Using VASP with LAK, effective electron mass, effective hole mass and minimum direct gap were computed for 20 crystals of space group R3m, and these values make up the table below. Before these calculations, all structures were relaxed with a different method, r2SCAN. Mean atomic masses need no calculation of this kind, since they follow from the formula. Whether every one of these crystals can actually be made is not shown by such calculations. Some exist only on paper.

| crystal | electron mass (mₑ) | mean atomic mass (u) | hole mass (mₑ) | minimum direct gap (eV) |
|---|---|---|---|---|
| AlGa4Sb5 | 0.05 | 91 | 0.100 | 0.75 |
| AlGa3InSb5 | 0.04 | 96 | 0.105 | 0.45 |
| GaBP2 | 0.33 | 36 | 0.277 | 1.83 |
| AlGa4P5 | 0.35 | 46 | 0.282 | 2.63 |
| AlGaIn2P4 | 0.18 | 56 | 0.307 | 1.70 |
| ZrSi4C5 | 0.35 | 26 | 0.373 | 1.10 |
| Al2PN | 0.24 | 25 | 0.393 | 0.34 |
| Al3GaInP5 | 0.39 | 42 | 0.410 | 2.17 |
| Cd5SeS4 | 0.17 | 77 | 0.465 | 1.49 |
| SiC | 0.40 | 20 | 0.599 | 4.10 |
| AlGaB2N4 | 0.43 | 22 | 0.654 | 4.43 |
| YTaNi2Sn2 | 0.47 | 104 | 0.672 | 1.03 |
| Sc2Ga2InN5 | 0.54 | 41 | 0.688 | 2.82 |
| ScB4N5 | 3.03 | 16 | 0.701 | 2.62 |
| Sc2AlGa2N5 | 0.55 | 33 | 0.776 | 2.82 |
| YNbNi2Sn2 | 0.56 | 89 | 0.792 | 1.02 |
| NaBrO3 | 0.62 | 30 | 0.979 | 4.03 |
| LiBrO3 | 0.77 | 27 | 1.043 | 4.31 |
| HfSiSn2O8 | 0.66 | 48 | 3.066 | 3.48 |
| WSiSn2O8 | 0.72 | 48 | 3.122 | 2.68 |

At the top of the range stands ScB4N5, with an effective electron mass of 3.03 mₑ. At the bottom stands AlGa3InSb5, with 0.04 mₑ. As a rule, though not without exceptions, a larger effective electron mass goes together with a larger effective hole mass in this table. AlGa4P5 runs against this trend. Its effective electron mass is larger than that of Cd5SeS4 (0.35 mₑ against 0.17 mₑ), yet its effective hole mass is smaller (0.282 mₑ against 0.465 mₑ). Splitting the table helps. For the 3 crystals that contain scandium, the mean effective electron mass is 1.37 mₑ, and for the remaining ones it is 0.40 mₑ.